The table below lists the formation energy, density and mean nearest-neighbour distance of 8 crystals of three elements, as calculated with PET-OMat-S in UPET 0.3.1.

| crystal | structure | formation energy (eV/atom) | density (g/cm³) | mean nearest-neighbour distance (Å) |
|---|---|---|---|---|
| BaMg2Pb2 | P4/nmm | -0.38 | 6.36 | 3.12 |
| Si8SnC | R3m | 0.28 | 3.01 | 2.25 |
| Sc2BC2 | I4/mmm | -0.62 | 3.48 | 1.79 |
| LiCdAs | half-Heusler | -0.48 | 5.05 | 2.75 |
| InNi2Ag | Heusler | 0.01 | 9.60 | 2.67 |
| AuRuGe2 | Pmn2_1 | -0.06 | 10.88 | 2.51 |
| Zr2TiN3 | C2/m | -1.76 | 6.65 | 2.21 |
| Fe2CoNi | P4mm | 0.01 | 8.32 | 2.46 |

The formation energy ranges from -1.76 eV/atom for Zr2TiN3 to 0.28 eV/atom for Si8SnC. Within this set of crystals, the formation energy does not appear to depend on the mean nearest-neighbour distance in any systematic way.